# Crystals that contain iodine: density, maximum zone-centre phonon frequency without LO shift, bulk modulus and Young's modulus

The table lists density, maximum zone-centre phonon frequency without LO shift, bulk modulus and Young's modulus for 9 crystals that contain iodine, calculated with PET-OMat-S in UPET.

```
crystal,structure,density (g/cm³),"max. phonon at Γ, no LO shift (cm⁻¹)",bulk modulus (GPa),Young's modulus (GPa)
AgAuI2,R3m,6.5,109.72,31,17.46
Cs2TlAuI6,P4/mmm,5.2,156.72,12,10.77
Hf2Ge2PI,P4mm,9.1,221.23,81,117.74
NbAsI,Cm,6.0,273.89,27,40.71
Co2PI,P-6m2,7.2,331.60,99,59.67
InCuPI,I2_12_12_1,5.0,347.72,37,43.72
Mg3CdI2N2,Cmm2,4.2,542.57,49,50.40
KScI2N2,P4/mbm,3.2,1803.27,26,26.72
NaScI2N2,P4/mbm,3.2,1826.32,28,30.49
```

Of the crystals listed, NaScI2N2 has the highest maximum zone-centre phonon frequency without LO shift (1826.32 cm⁻¹) and AgAuI2 the lowest maximum zone-centre phonon frequency without LO shift (109.72 cm⁻¹). The maximum zone-centre phonon frequency without LO shift and the density largely run against each other: a higher maximum zone-centre phonon frequency without LO shift usually comes with a lower density.

One exception is Co2PI compared with Cs2TlAuI6: its maximum zone-centre phonon frequency without LO shift is higher (331.60 cm⁻¹ against 156.72 cm⁻¹), but its density is higher (7.2 g/cm³ against 5.2 g/cm³). Hf2Ge2PI is a further exception: its maximum zone-centre phonon frequency without LO shift is higher than that of AgAuI2 (221.23 cm⁻¹ against 109.72 cm⁻¹), yet its density is higher (9.1 g/cm³ against 6.5 g/cm³). Separating the 3 crystals that contain nitrogen gives a mean maximum zone-centre phonon frequency without LO shift of 1390.72 cm⁻¹ for them and 240.15 cm⁻¹ for the rest.

Whether every crystal listed here can be made is not settled by these calculations. Some are known only on paper.